**Calculated bulk modulus and volume per atom of crystals of space group Cmmm**

We calculated the bulk modulus and volume per atom of 9 crystals of space group Cmmm with PBE, using the unnamed code, and the results are given below.

\begin{tabular}{lrr}
\hline
crystal & bulk modulus (GPa) & volume per atom (Å³) \\
\hline
WMo2O9 & 166.2 & 15.24 \\
Hf2Sn3O10 & 185.2 & 12.72 \\
MgIn2Sn & 40.3 & 25.83 \\
ScTaO4 & 186.7 & 12.14 \\
TiSiO4 & 235.4 & 9.35 \\
Mg3Sn & 41.6 & 23.28 \\
BaSrPb2O6 & 101.6 & 15.92 \\
RuWO4 & 248.8 & 11.07 \\
TaMo & 225.2 & 16.89 \\
\hline
\end{tabular}

A larger volume per atom tended to go with a lower bulk modulus. One exception was TaMo: its volume per atom was larger than that of WMo2O9 (16.89 Å³ against 15.24 Å³), yet its bulk modulus was higher (225.2 GPa against 166.2 GPa).

At the top of the range in volume per atom stood MgIn2Sn with 25.83 Å³, and at the bottom TiSiO4 with 9.35 Å³. Averaged over the 6 crystals that contain oxygen, the volume per atom was 12.74 Å³, compared with 22.00 Å³ for the others.